Here we have 9 crystals that contain selenium, and the table gives their density and formation energy as we calculate them with r2SCAN in VASP.

```
crystal	structure	density (g/cm³)	formation energy (eV/atom)
ZnCdW2Se8	P2	7.183	-0.25
Rb2Pt3Se4	Fmmm	7.088	-0.80
ZnSe3C	R-3c	5.097	0.19
Ge5Se4S	Immm	5.457	-0.14
BiSbSe3	R3m	6.942	0.10
ZnPbSeS	Pmm2	5.638	-0.58
SiSe2	rutile	4.676	-0.10
Ge2Sb2Se5	Cm	5.417	-0.19
Pb8TeSe7	C2/m	8.056	-0.65
```

Pb8TeSe7 has the highest density in the table, 8.056 g/cm³, and SiSe2 has the lowest, 4.676 g/cm³. When the formation energy goes up, the density mostly goes down. One exception shows up with BiSbSe3 and Ge2Sb2Se5: BiSbSe3 has the higher formation energy (0.10 eV/atom against −0.19 eV/atom), and still its density is higher, 6.942 g/cm³ against 5.417 g/cm³.